Here are the calculated lattice parameter a and band gap of 6 crystals of space group I4mm that contain lead. Method: PBEsol, run in CP2K.

```
crystal       a (Å)  band gap (eV)
CeCuPbO4     3.8917          0.000
CdHgSn2PbS5  4.0789          0.000
LaIrPb3      4.9872          0.000
HfTiPb2O6    5.6825          2.156
TiSnPb2O6    5.7018          2.287
ZrTiPb2O6    5.7035          2.115
```

Where the band gap is larger, the lattice parameter a is usually larger too. HfTiPb2O6 and ZrTiPb2O6 break the trend. With 2.156 eV, the band gap of HfTiPb2O6 is larger than the 2.115 eV of ZrTiPb2O6. The lattice parameter a of HfTiPb2O6 is smaller, though: 5.6825 Å against 5.7035 Å. Of the crystals, 3 contain titanium. Their mean lattice parameter a is 5.6959 Å, against 4.3193 Å for the others.